Table of elastic constant C11 and minimum direct gap for crystals of space group P4mm that contain oxygen

We calculated the elastic constant C11 and minimum direct gap of 8 crystals of space group P4mm that contain oxygen with PBEsol. The runs were done in VASP 6.6.1. The table shows the results.

| crystal | C11 (GPa) | minimum direct gap (eV) |
|---|---|---|
| Mg2ZnCdO4 | 274 | 2.09 |
| Sr2TiPbO6 | 194 | 1.41 |
| LiNbO3 | 291 | 2.60 |
| CaSnO2 | 75 | 1.79 |
| CaNbNO2 | 256 | 1.86 |
| Ba2HfTiO6 | 317 | 2.49 |
| PbTiO3 | 250 | 2.18 |
| TiSnO3 | 199 | 2.12 |

The minimum direct gap ranges from 1.41 eV for Sr2TiPbO6 to 2.60 eV for LiNbO3. Crystals with a higher elastic constant C11 mostly have a larger minimum direct gap. Compare Mg2ZnCdO4 and PbTiO3. Mg2ZnCdO4 has a higher elastic constant C11, 274 GPa against 250 GPa. Yet its minimum direct gap is smaller, 2.09 eV against 2.18 eV. Compare also CaNbNO2 with TiSnO3. CaNbNO2 has the higher elastic constant C11 of the two (256 GPa and 199 GPa). Even so, the minimum direct gap of CaNbNO2 is smaller: 1.86 eV, against 2.12 eV for TiSnO3.